Using GPAW 26.7.0 at the PBEsol level, the density and formation energy were worked out for 13 crystals of space group I-4m2, as the table shows. No calculation was needed for the mean atomic mass, which followed from each formula.

```
crystal      mean atomic mass (u)  density (g/cm³)  formation energy (eV/atom)
CaCoAgAs2                      71             6.51                       -0.34
YGeSbTe4                      113             6.07                       -0.46
NbVO4                          35             4.80                       -2.51
InSb                          118             7.43                       -0.02
GeSb2S4                        63             4.72                       -0.22
In2SnTe4                      123             6.59                       -0.17
GeSb2Te2Se2                   104             6.11                       -0.06
ScSnSbS4                       59             4.30                       -0.83
TiSeSN2                        37             4.41                       -0.04
RbKCuBr4                       73             3.29                       -1.13
MnFeNi2                        57             8.42                        0.06
Zn4HgTe5                      110             6.30                       -0.35
RbZn2AsSe                      74             4.39                       -0.38
```

Crystals with a higher formation energy mostly had a higher density as well. Not every pair followed this tendency. TiSeSN2 had the higher formation energy (-0.04 eV/atom against -0.35 eV/atom for Zn4HgTe5), yet its density was lower: 4.41 g/cm³ against 6.30 g/cm³. The comparison of RbZn2AsSe with NbVO4 turned up a further case. The formation energy of RbZn2AsSe was higher (-0.38 eV/atom versus -2.51 eV/atom), and yet the density of RbZn2AsSe was lower (4.39 g/cm³ versus 4.80 g/cm³).